## Density of states near the Fermi level and maximum atomic spin moment across a set of point defects in crystals that contain iron

I ran r2SCAN calculations in Quantum ESPRESSO for 7 point defects in crystals that contain iron, and the table gives the resulting density of states near the Fermi level and maximum atomic spin moment. The geometries came from an earlier relaxation with PBEsol.

| crystal | crystal structure | defect | DOS within 0.4 eV of the Fermi level (states/eV per atom) | max. spin moment of an atom (μB) |
|---|---|---|---|---|
| MnFe2Ni9 | P4/mmm | 11.1% Li | 0.487 | 3.7 |
| Ba2NbFeO6 | P4/mmm | O vacancy (next to 1 Fe and 1 Nb), cell of 29 atoms | 0.175 | 3.7 |
| Fe6CoPt | P4/mmm | 16.7% Mn | 0.541 | 3.5 |
| FeNi3 | Cu3Au type | 25% Mo | 0.650 | 3.4 |
| Fe2Ni5Pt | Cmmm | 12.5% Ru | 0.597 | 3.4 |
| FeCo5 | P-6m2 | 20% Al | 0.812 | 3.0 |
| Fe | fcc | Ir-doped, cell of 27 atoms | 0.718 | 2.8 |

Crystals with a higher density of states near the Fermi level mostly had a smaller maximum atomic spin moment. FeCo5 with 20% Al and Ir-doped Fe did not fit this. The density of states near the Fermi level of FeCo5 with 20% Al was higher (0.812 states/eV per atom against 0.718 states/eV per atom), but its maximum atomic spin moment was larger, 3.0 μB against 2.8 μB.